## Minimum direct gap, ionisation energy and electron affinity for a set of films that contain aluminium

We computed the minimum direct gap, ionisation energy and electron affinity of 12 films that contain aluminium with PBE+D3(BJ) in GPAW 26.7.0. The values are listed below. The crystal structures used here had been relaxed beforehand with PBE.

| crystal | crystal structure | film | minimum direct gap (eV) | ionisation energy (eV) | electron affinity (eV) |
|---|---|---|---|---|---|
| AlGaBiSb(11-20) | – | 9 Å, Bi at the surface | 0.75 | 4.439 | 3.85 |
| AlGa2SbAs2(11-20) | P3m1 | 8.3 Å | 1.29 | 4.779 | 3.80 |
| AlGaAsN(11-20) | P3m1 | 7.2 Å | 0.51 | 5.032 | 4.53 |
| AlGaInAs3(11-20) | P3m1 | 8.3 Å | 1.17 | 5.092 | 3.92 |
| Al3AsN2(100) | Imm2 | 8.2 Å | 1.55 | 5.126 | 3.65 |
| Al3GaAs3P(010) | Cm | 10.0 Å | 1.21 | 5.314 | 4.45 |
| Al3As2P(11-20) | P3m1 | 6.0 Å | 0.45 | 5.413 | 5.06 |
| Al2GaP3(010) | Cc | 17.5 Å | 1.63 | 5.612 | 4.44 |
| GaAlP2(11-20) | P3m1 | 7.8 Å | 1.96 | 5.724 | 3.92 |
| AlInO3(001) | C2/m | 17.6 Å | 0.88 | 6.305 | 5.44 |
| AlGaO3(100) | C2/m | 17.7 Å | 3.03 | 6.842 | 3.82 |
| Al2O3(100) | C2/m | 5.8 Å | 4.25 | 6.974 | 2.76 |

In most cases, a larger minimum direct gap goes together with a smaller electron affinity. The trend does not hold for Al3GaAs3P(010) and AlGaBiSb(11-20). Although Al3GaAs3P(010) has the larger minimum direct gap of the two (1.21 eV against 0.75 eV), its electron affinity is larger than that of AlGaBiSb(11-20) (4.45 eV against 3.85 eV). Of all entries, Al2O3(100) shows the largest minimum direct gap, at 4.25 eV, while Al3As2P(11-20) shows the smallest minimum direct gap, at 0.45 eV.